**Distance to the site's neighbours and change in volume per atom in a set of point defects in crystals that contain oxygen**

Below are 15 point defects in crystals that contain oxygen. Their distance to the site's neighbours and change in volume per atom come from SevenNet-l3i5 calculations carried out in SevenNet.

```
crystal    crystal structure                      defect  mean distance to neighbours (Å)  change in volume (%)
LaLuY2O6                P3m1  Sr-doped, cell of 30 atoms                             2.48                   2.2
LaCeO2                  R-3m   Y-doped, cell of 28 atoms                             2.45                  -1.3
SiSn3O8                  R-3  Cl-doped, cell of 24 atoms                             2.43                  12.5
Al6O                    R-3m                    12.5% Cl                             2.42                  -0.3
La2Zr2O7               Fd-3m   N-doped, cell of 44 atoms                             2.33                   0.4
ZrO2                  Pca2_1  Ag-doped, cell of 24 atoms                             2.28                   0.3
MgZn2CdO4                 Pm                     12.5% F                             2.24                   2.3
Sc2GaInO6                 Cm  Cl-doped, cell of 30 atoms                             2.22                   5.3
TiO2                P4_2/mnm  Nb-doped, cell of 24 atoms                             2.02                   2.2
Li2HfWO6                  R3  Zn-doped, cell of 40 atoms                             1.99                   1.0
SrTiO3      cubic perovskite  Ta-doped, cell of 40 atoms                             1.98                   1.4
BPO4                     I-4  Sn-doped, cell of 30 atoms                             1.95                   6.6
TiWBi2O8                  C2                     12.5% N                             1.95                  -1.1
SnSe2O6                 Pa-3  Al-doped, cell of 36 atoms                             1.92                  -5.8
YVO4                I4_1/amd                      25% Ta                             1.86                   2.1
```

The distance to the site's neighbours does not follow the change in volume per atom in any clear way here. Of the crystals listed, 3 contain lanthanum. Their mean distance to the site's neighbours is 2.42 Å, compared with 2.10 Å for the others. The largest distance to the site's neighbours belongs to Sr-doped LaLuY2O6, at 2.48 Å. The smallest belongs to YVO4 with 25% Ta, at 1.86 Å.